Calculations with vdW-DF2 in SIESTA gave the volume per atom and bulk modulus for 7 crystals of space group Fm-3m, which are tabulated below.

| crystal | volume per atom (Å³) | bulk modulus (GPa) |
|---|---|---|
| RbKCd2F6 | 18.46 | 58 |
| RbKCa2F6 | 18.45 | 51 |
| Li3Cd | 18.03 | 26 |
| Li3Ag | 16.78 | 32 |
| Li3Zn | 15.91 | 24 |
| Li3Au | 15.87 | 37 |
| RbKMg2F6 | 14.10 | 69 |

Of the crystals listed, RbKCd2F6 had the largest volume per atom (18.46 Å³) and RbKMg2F6 the smallest (14.10 Å³). Within this set of crystals, the volume per atom showed no clear dependence on the bulk modulus.